### Table of lattice parameter a and density for crystals with the fcc structure

The lattice parameter a and density below were calculated for 9 crystals with the fcc structure with RPBE+D4, using VASP 6.6.1.

\begin{tabular}{lrr}
\hline
crystal & a (Å) & density (g/cm³) \\
\hline
W & 4.00 & 19.0 \\
Zn & 3.87 & 7.5 \\
Ti & 4.11 & 4.6 \\
Y & 5.05 & 4.6 \\
Al & 3.96 & 2.9 \\
Nb & 4.19 & 8.4 \\
Sb & 4.67 & 7.9 \\
Au & 4.09 & 19.1 \\
Hf & 4.48 & 13.2 \\
\hline
\end{tabular}

At 5.05 Å, the lattice parameter a of Y is the largest in the table. At 3.87 Å, that of Zn is the smallest. There is no clear link between density and lattice parameter a here.